Below are calculated gap between filled and empty levels, maximum shift of a host atom and outward shift of the neighbours for 10 point defects in crystals that contain oxygen. The calculations used LDA and ran in VASP.

```
crystal	crystal structure	defect	gap between filled and empty levels (eV)	max. shift of a host atom (Å)	mean outward shift of neighbours (Å)
SiO2	C222_1	O vacancy (site 3 of 3), cell of 35 atoms	5.3	0.654	-0.3
HfSnO4	Cmmm	Hf-on-Sn antisite, cell of 24 atoms	2.6	0.007	0.0
Sr3ZrTi2O9	P-3m1	Zr-on-Ti antisite, cell of 30 atoms	2.4	0.114	0.1
ZnO	P4_2/mnm	O vacancy, cell of 31 atoms	1.9	0.238	-0.2
YNbO4	P2_1	O vacancy (next to 2 Nb, 4 O and 2 Y), cell of 23 atoms	0.1	0.202	-0.1
NbAlPb2O6	P4/mmm	Pb-on-Al antisite, cell of 40 atoms	0.0	0.152	0.1
KLaTi2O6	P4/mmm	O vacancy (site 2 of 3), cell of 39 atoms	0.0	0.232	0.2
Al2CoO4	spinel	O vacancy, cell of 27 atoms	0.0	0.271	-0.1
YScTa2O8	P2	Ta vacancy (site 2 of 2), cell of 23 atoms	0.0	0.547	0.3
Li2TaNbO6	R3	Li-on-Nb antisite, cell of 40 atoms	0.0	0.211	0.1
```

At the top for maximum shift of a host atom stands the O vacancy in SiO2, with 0.654 Å. At the bottom stands the Hf-on-Sn antisite in HfSnO4, with 0.007 Å. Does the outward shift of the neighbours follow the maximum shift of a host atom here? Not in any clear way.